The change in volume per atom and distance to the site's neighbours of aluminium-doped crystals

For 17 aluminium-doped crystals, the change in volume per atom and distance to the site's neighbours were calculated with MACE-MPA-0+D3(BJ) using MACE, and the results are gathered in the following table.

| crystal | crystal structure | defect | change in volume (%) | mean distance to neighbours (Å) |
|---|---|---|---|---|
| SiO2 | P1 | Al-doped, cell of 24 atoms | 3.053 | 1.7499 |
| ZnBeO2 | P3m1 | Al-doped, cell of 36 atoms | -1.384 | 1.7726 |
| Si2Ge3SnN8 | Pm | Al-doped, cell of 28 atoms | -0.616 | 1.8595 |
| C | Ia-3 | Al-doped, cell of 32 atoms | 3.104 | 1.8745 |
| ZnGeO3 | R-3 | Al-doped, cell of 40 atoms | -0.637 | 1.9227 |
| YGaO3 | Pnma | Al-doped, cell of 40 atoms | -0.925 | 1.9374 |
| TiZnO3 | R3c | Al-doped, cell of 40 atoms | -1.272 | 1.9385 |
| CaCdO2 | P4/mmm | Al-doped, +3.6% biaxial strain in the (001) plane, cell of 32 atoms | -1.260 | 2.0509 |
| GeSnS4 | I4_1/a | Al-doped, cell of 60 atoms | -0.626 | 2.2551 |
| GeS2 | Ibam | Al-doped, cell of 36 atoms | 0.746 | 2.2715 |
| SnS2 | CdI2 type | Al-doped, cell of 27 atoms | -1.375 | 2.4619 |
| GaInSe2 | P-6m2 | Al-doped, cell of 32 atoms | 0.109 | 2.4723 |
| GaIn3TeSe3 | P3m1 | Al-doped, cell of 32 atoms | -0.111 | 2.5473 |
| Ga3InSb2As2 | P3m1 | Al-doped, +1.6% biaxial strain in the (0001) plane, cell of 32 atoms | -0.072 | 2.6027 |
| ZnCdTe2 | P3m1 | Al-doped, cell of 32 atoms | -1.403 | 2.6514 |
| InSb | wurtzite | Al-doped, cell of 36 atoms | -1.091 | 2.6692 |
| Zn3CdHg2Te6 | P3m1 | Al-doped, cell of 36 atoms | -0.129 | 2.6747 |

For the crystals considered here, knowing the distance to the site's neighbours says little about the change in volume per atom, as no consistent relation between them can be seen.